This data set lists the outward shift of the neighbours, maximum shift of a host atom, defect formation energy and maximum gap near the Fermi level of 11 selenium vacancies, all calculated with rVV10 in the unnamed plane-wave code.

```
crystal	crystal structure	defect	mean outward shift of neighbours (Å)	max. shift of a host atom (Å)	defect formation energy (eV)	max. gap near the Fermi level (eV)
WTeSe	P6_3mc	Se vacancy, cell of 23 atoms	-0.128	0.16	3.2	0.47
W4Te3Se5	Cm	Se vacancy (site 3 of 5), cell of 23 atoms	-0.111	0.19	3.0	0.40
GeSe	Pnma	Se vacancy, +2% biaxial strain in the (100) plane, cell of 31 atoms	-0.444	0.47	2.2	0.56
W2Mo2Se5S3	P3m1	Se vacancy (site 1 of 5), cell of 35 atoms	-0.021	0.06	2.6	0.36
Bi2Sb2Te3Se3	R3m	Se vacancy (site 2 of 3), cell of 29 atoms	-0.098	0.23	2.0	0.23
Ge3SnSe3S	Pm	Se vacancy (next to 1 Ge and 2 Sn), cell of 31 atoms	-0.402	0.46	1.9	0.69
W3MoSe8	Imm2	Se vacancy (site 2 of 4), cell of 23 atoms	-0.089	0.11	2.9	0.57
WMoSe4	P-6m2	Se vacancy (next to 3 W), cell of 23 atoms	-0.087	0.10	2.9	0.57
WMoSe3S	Pmn2_1	Se vacancy (site 3 of 3), cell of 23 atoms	-0.058	0.07	2.8	0.31
GeSb2Te2Se2	–	Se vacancy (next to 3 Sb), sheet, cell of 27 atoms	-0.074	0.19	1.6	0.25
Ge8Te3Se3S2	Pm	Se vacancy (site 2 of 3), cell of 31 atoms	-0.388	0.49	2.2	0.31
```

Looking at the maximum shift of a host atom and the outward shift of the neighbours side by side, one tends to fall as the other rises: a larger maximum shift of a host atom mostly comes with a smaller outward shift of the neighbours. An example that runs the other way is the Se vacancy in Bi2Sb2Te3Se3, whose maximum shift of a host atom of 0.23 Å is larger than the 0.16 Å of the Se vacancy in WTeSe, while its outward shift of the neighbours, -0.098 Å, is larger than the -0.128 Å found for the Se vacancy in WTeSe.